VASP 6.6.1 calculations with PBE gave the density and volume per atom of the 17 crystals of space group P-1 tabulated below. Mean atomic masses follow from the formulas, not from the calculations.

```
crystal   mean atomic mass (u)  density (g/cm³)  volume per atom (Å³)
MgH2                      8.77             1.06                  13.7
Na2B5                    14.29             1.28                  18.6
MgS                      28.18             1.94                  24.1
Al2H                     18.32             2.37                  12.8
SrAlO4                   29.77             3.47                  14.3
Be2Se                    32.33             3.58                  15.0
As                       74.92             4.18                  29.7
YGaC2N2                  35.11             4.35                  13.4
MoH3                     24.74             4.65                   8.8
Pd2TeSe5                 91.91             5.71                  26.7
Zn3Al                    55.78             5.75                  16.1
Pd3PtSe8                 95.51             6.22                  25.5
Zr4TiC5                  47.28             6.27                  12.5
Te                      127.60             6.37                  33.2
HoAuF4                   72.98             6.45                  18.8
Zn                       65.38             6.93                  15.7
Cd                      112.41             8.06                  23.2
```

Crystals with a higher mean atomic mass mostly have a larger volume per atom. The tendency fails for Zr4TiC5 compared with Na2B5: mean atomic mass 47.28 u against 14.29 u, yet volume per atom 12.5 Å³ against 18.6 Å³, so its volume per atom is smaller despite its higher mean atomic mass.